## Calculated density of states near the Fermi level and mean nearest-neighbour distance for single layers

Here are density of states near the Fermi level and mean nearest-neighbour distance for 12 single layers. None of these are measured. They were calculated with r2SCAN in the unnamed code.

```
crystal   DOS within 0.2 eV of the Fermi level (states/eV per atom)  mean nearest-neighbour distance (Å)
VMoS4                                                         0.473                               2.3618
Ni2TeSe                                                       1.280                               2.3865
HfVS4                                                         0.280                               2.4300
ZnGeSe3                                                       0.236                               2.4980
CuI2                                                          0.816                               2.5466
TiSe2                                                         0.179                               2.5548
WPI                                                           0.641                               2.5650
HgGeSe3                                                       0.451                               2.6378
CoPd5Br2                                                      0.805                               2.6837
TaSbBr                                                        0.570                               2.7440
SrHfSe6                                                       0.301                               2.7958
LuTe3                                                         0.293                               2.8523
```

Sorting by mean nearest-neighbour distance gives no clear order in density of states near the Fermi level. The two look unrelated in this set.